Table of band gap, density and volume per atom for crystals that contain oxygen

For 10 crystals that contain oxygen, band gap, density and volume per atom were computed using PBEsol in the unnamed plane-wave code, and the results are collected below. Mean atomic mass follows from the chemical formula alone and is given for comparison.

```
crystal,mean atomic mass (u),band gap (eV),density (g/cm³),volume per atom (Å³)
MgTiGeO5 (Amm2),28.1,2.7,4.2,11.05
HfTiO4 (Cmmm),48.4,2.2,7.1,11.39
TiNb2MoO8 (Cm),38.1,0.0,5.0,12.58
Zn3CdO4 (Cm),46.6,0.3,6.1,12.76
ZrHf2Pb3O9 (P4mm),80.9,2.1,9.4,14.23
GeSnO2 (P4mm),55.8,0.5,6.0,15.35
Lu2SeO2 (P-3m1),92.2,2.0,9.6,15.88
BaO2 (I4/mmm),56.4,2.1,5.8,16.03
VTlO3 (Pbcm),60.7,2.8,6.2,16.31
Nd2SeO2 (P-3m1),79.9,0.0,7.2,18.39
```

Here the band gap gives no useful hint about the volume per atom.